# Formation energy, mean nearest-neighbour distance and density of states near the Fermi level of crystals of three elements

For 14 crystals of three elements I have put together the formation energy, mean nearest-neighbour distance and density of states near the Fermi level below. None of these numbers are measured. They come from LDA calculations run in VASP 6.6.1.

\begin{tabular}{lrrr}
\hline
crystal & formation energy (eV/atom) & mean nearest-neighbour distance (Å) & DOS within 0.2 eV of the Fermi level (states/eV per atom) \\
\hline
TiMoN (R3m) & -1.0703 & 2.06 & 0.56 \\
LiPd2Ge (Heusler) & -0.6478 & 2.57 & 0.44 \\
TiNbC2 (P-6m2) & -0.5080 & 2.09 & 0.29 \\
PtIrGe2 (Pmn2\_1) & -0.4670 & 2.46 & 0.15 \\
RbSbP2 (Fd-3m) & 0.6385 & 3.01 & 0.89 \\
NbVC2 (P4/mmm) & -0.4951 & 2.14 & 0.50 \\
TaSi3C4 (P3m1) & -0.0511 & 1.91 & 0.30 \\
CuAg5Sn2 (Pm) & -0.0061 & 2.81 & 0.26 \\
NiCuRh2 (Cm) & 0.0822 & 2.52 & 1.46 \\
VWO4 (Cmmm) & -2.5606 & 1.92 & 0.56 \\
Ta3SiC2 (P-3m1) & -0.5149 & 2.26 & 0.45 \\
CsRe2P2 (I4/mmm) & -0.2703 & 2.63 & 0.72 \\
EuScAl8 (C2/m) & -0.2092 & 2.65 & 0.53 \\
CdSiBi2 (P-4m2) & 0.2749 & 2.92 & 0.48 \\
\hline
\end{tabular}

There is a tendency for a higher formation energy to go with a larger mean nearest-neighbour distance. It is a tendency, not a strict rule. The tendency does not hold for TaSi3C4 and LiPd2Ge. Although TaSi3C4 has a higher formation energy (-0.0511 eV/atom against -0.6478 eV/atom), its mean nearest-neighbour distance (1.91 Å) is smaller than that of LiPd2Ge (2.57 Å). The mean nearest-neighbour distance is largest for RbSbP2 (3.01 Å) and smallest for TaSi3C4 (1.91 Å).